# Minimum direct gaps in crystals with the cubic perovskite structure

The minimum direct gaps of 11 crystals with the cubic perovskite structure follow. They were calculated with FLEUR MaX-R8.1, using LDA (VWN). The geometries come from an earlier relaxation with r2SCAN. Mean atomic mass comes from the chemical formula alone, not from the calculations.

| crystal | mean atomic mass (u) | minimum direct gap (eV) |
|---|---|---|
| CsCdBr3 | 97 | 0.84 |
| CsPbI3 | 144 | 1.31 |
| CsHgF3 | 78 | 2.48 |
| YAlO3 | 33 | 3.39 |
| CsGeI3 | 117 | 0.56 |
| CsSnI3 | 126 | 0.36 |
| TaAgO3 | 67 | 2.14 |
| LaAlO3 | 43 | 3.54 |
| CsPbBr3 | 116 | 1.53 |
| CsPbCl3 | 89 | 1.89 |
| KTaO3 | 54 | 2.67 |

The minimum direct gap and the mean atomic mass tend to move in opposite directions. A larger minimum direct gap usually comes with a lower mean atomic mass. Compare CsPbI3 and CsGeI3. The minimum direct gap of CsPbI3 is larger: 1.31 eV against 0.56 eV. But its mean atomic mass is higher: 144 u against 117 u. Split the table. The 4 crystals that contain oxygen average 2.94 eV in minimum direct gap. The others average 1.28 eV.